Defect formation energy and maximum shift of a host atom of boron interstitials

The values in this table were calculated, not taken from elsewhere: defect formation energy and maximum shift of a host atom for 13 boron interstitials, from SevenNet-l3i5 runs in SevenNet 0.13.0.

```json
[
  {"crystal": "MnS", "crystal structure": "R-3m", "defect": "B interstitial, cell of 29 atoms", "defect formation energy (eV)": 2.023, "max. shift of a host atom (Å)": 1.5},
  {"crystal": "W2MoN3", "crystal structure": "R32", "defect": "B interstitial, cell of 25 atoms", "defect formation energy (eV)": 1.756, "max. shift of a host atom (Å)": 0.7},
  {"crystal": "ScTaC2", "crystal structure": "R-3m", "defect": "B interstitial, cell of 29 atoms", "defect formation energy (eV)": 1.679, "max. shift of a host atom (Å)": 0.4},
  {"crystal": "Hf4CS2N", "crystal structure": "P-3m1", "defect": "B interstitial, cell of 33 atoms", "defect formation energy (eV)": 1.607, "max. shift of a host atom (Å)": 1.3},
  {"crystal": "TaMoN", "crystal structure": "P4/nmm", "defect": "B interstitial, cell of 25 atoms", "defect formation energy (eV)": 1.095, "max. shift of a host atom (Å)": 0.4},
  {"crystal": "Cu4Pd", "crystal structure": "I4/m", "defect": "B interstitial, cell of 31 atoms", "defect formation energy (eV)": 1.066, "max. shift of a host atom (Å)": 0.2},
  {"crystal": "NbP2", "crystal structure": "C2/m", "defect": "B interstitial, cell of 37 atoms", "defect formation energy (eV)": 0.843, "max. shift of a host atom (Å)": 0.5},
  {"crystal": "Ru", "crystal structure": "hcp", "defect": "B interstitial, cell of 37 atoms", "defect formation energy (eV)": 0.797, "max. shift of a host atom (Å)": 0.1},
  {"crystal": "HfTiB2", "crystal structure": "P2_1/m", "defect": "B interstitial, cell of 33 atoms", "defect formation energy (eV)": 0.604, "max. shift of a host atom (Å)": 0.4},
  {"crystal": "FeNi", "crystal structure": "P4/mmm", "defect": "B interstitial, cell of 33 atoms", "defect formation energy (eV)": 0.266, "max. shift of a host atom (Å)": 0.1},
  {"crystal": "Ba3NaN", "crystal structure": "P6_3/mmc", "defect": "B interstitial, cell of 31 atoms", "defect formation energy (eV)": 0.195, "max. shift of a host atom (Å)": 0.7},
  {"crystal": "Co3W", "crystal structure": "Cu3Au type", "defect": "B interstitial, cell of 33 atoms", "defect formation energy (eV)": 0.192, "max. shift of a host atom (Å)": 0.1},
  {"crystal": "Ni", "crystal structure": "I4/mmm", "defect": "B interstitial, +1.5% biaxial strain in the (001) plane, cell of 28 atoms", "defect formation energy (eV)": -0.410, "max. shift of a host atom (Å)": 0.1}
]
```

Crystals with a higher defect formation energy mostly had a larger maximum shift of a host atom as well. This did not hold for the B interstitial in Cu4Pd compared with the B interstitial in Ba3NaN. With a higher defect formation energy of 1.066 eV against 0.195 eV, the B interstitial in Cu4Pd still had a smaller maximum shift of a host atom, 0.2 Å against 0.7 Å. Similar defect formation energy did not mean similar maximum shift of a host atom here: the B interstitial in Ba3NaN and the B interstitial in Co3W had 0.195 eV and 0.192 eV, but 0.7 Å and 0.1 Å.

The defects were neutral, and their energies were for atoms exchanged with the pure elements.